Here are 11 point defects in crystals that contain oxygen with their change in volume per atom and distance to the site's neighbours. These values come from PET-OMat-S calculations run in UPET 0.3.1.

```
crystal    crystal structure                      defect  change in volume (%)  mean distance to neighbours (Å)
ZrHfO4                  Cmmm  Ti-doped, cell of 24 atoms                 -2.35                           2.0120
ScBO3                   R-3c                     8.33% N                  0.91                           1.4361
BaTiO3                   R3m                    14.3% In                  1.73                           2.1596
Ta3NbN4O4                 Cm  Ti-doped, cell of 48 atoms                 -0.54                           2.0481
LaNbO4                I4_1/a                      10% Ce                 -0.65                           2.4486
Al2SiO5                  P-1  Zn-doped, cell of 32 atoms                  2.41                           2.0586
HfTi3O8                 C2/m                    8.33% Ga                  0.35                           2.0152
GaAgO2              P6_3/mmc                       25% N                  0.11                           2.0394
Cu2O                   Pn-3m                       25% N                 -1.01                           1.8206
Ba2ZrPbO6              Fm-3m  Rb-doped, cell of 40 atoms                  0.13                           3.1134
ZnCdO2                  P3m1  In-doped, cell of 32 atoms                 -0.35                           2.0908
```

For these crystals, knowing the distance to the site's neighbours doesn't tell you much about the change in volume per atom.